For 11 crystals that contain germanium, the table lists band gap and effective electron mass as calculated at the PBE level in CP2K 2026.2. The crystal structures were relaxed beforehand with r2SCAN.

```
crystal     structure  band gap (eV)  electron mass (mₑ)
GeO2             Pccn            3.3                 0.4
HfSi2GeO8          P2            3.7                 0.5
HfSi2GeO8        Pmmm            1.8                 0.5
GeSn5N8            Pm            0.5                 0.1
Zn2SiGeN4        P2_1            2.8                 0.3
SiGeO4           Fmmm            4.1                 0.5
Si2GeO6          C222            4.8                 0.6
Sr2MgGe2O7    P-42_1m            3.7                 0.4
MgGe2TeO6       Fm-3m            2.1                 0.3
SiGe3O8            P2            2.5                 0.3
ZnGeO2           R-3m            0.4                 0.2
```

The band gap ranges from 0.4 eV for ZnGeO2 to 4.8 eV for Si2GeO6. On the whole, the band gap rises with the effective electron mass, though not for every pair.

HfSi2GeO8 (Pmmm) goes against this. Its effective electron mass is larger than that of Zn2SiGeN4 (0.5 mₑ against 0.3 mₑ), yet its band gap is smaller (1.8 eV against 2.8 eV). The 6 crystals that contain silicon have a mean band gap of 3.3 eV, against 2.0 eV for the others. PBE usually gives band gaps that are smaller than those measured. Some of these crystals exist only on paper, and calculations of this kind do not show which of them can be made.